**Table: volume per atom, longitudinal speed of sound and bulk modulus of crystals that contain iron**

The table lists volume per atom, longitudinal speed of sound and bulk modulus for 8 crystals that contain iron, calculated with EAM in LAMMPS 22 Jul 2025.

\begin{tabular}{lrrrr}
\hline
crystal & structure & volume per atom (Å³) & longitudinal speed of sound (km/s) & bulk modulus (GPa) \\
\hline
Fe6Co & C2/m & 11.635 & 5.9 & 175.49 \\
FeCo7 & Cmm2 & 11.154 & 5.5 & 181.36 \\
FeCoNi2 & Pmma & 11.151 & 5.3 & 159.99 \\
Fe2Co5Pd3 & P3m1 & 12.504 & 5.0 & 169.59 \\
Fe8Co4NiPd3 & Pmm2 & 12.232 & 4.8 & 150.48 \\
FePd6Pt & Cmcm & 14.291 & 4.6 & 197.15 \\
FePd & P-3m1 & 13.422 & 4.6 & 147.97 \\
FeAu7 & Fm-3m & 16.210 & 3.5 & 177.75 \\
\hline
\end{tabular}

Crystals with a higher longitudinal speed of sound mostly have a smaller volume per atom. Not every pair follows this. For Fe6Co the longitudinal speed of sound is 5.9 km/s, for FeCoNi2 it is 5.3 km/s, yet the volume per atom of Fe6Co, at 11.635 Å³, is larger than the 11.151 Å³ of FeCoNi2.